# Volume per atom and density for a set of crystals with the zinc-blende structure

This table gives the volume per atom and density for 7 crystals with the zinc-blende structure. The values come from calculations with r2SCAN, done in VASP 6.6.1.

| crystal | volume per atom (Å³) | density (g/cm³) |
|---|---|---|
| TiTe | 30.17 | 4.8 |
| CuI | 27.30 | 5.8 |
| IrO | 13.36 | 12.9 |
| ZrH | 13.44 | 5.7 |
| MgO | 11.82 | 2.8 |
| MnAs | 23.37 | 4.6 |
| SnTe | 46.03 | 4.4 |

The volume per atom ranges from 11.82 Å³ for MgO to 46.03 Å³ for SnTe. In this table, the volume per atom and the density show no clear relation.

Density is the mean atomic mass divided by the volume per atom. With mass in u and volume in Å³, the quotient is multiplied by 1.6605 to give g/cm³. The volume per atom is almost equal for IrO (13.36 Å³) and ZrH (13.44 Å³). The density, however, is 12.9 g/cm³ for IrO and 5.7 g/cm³ for ZrH.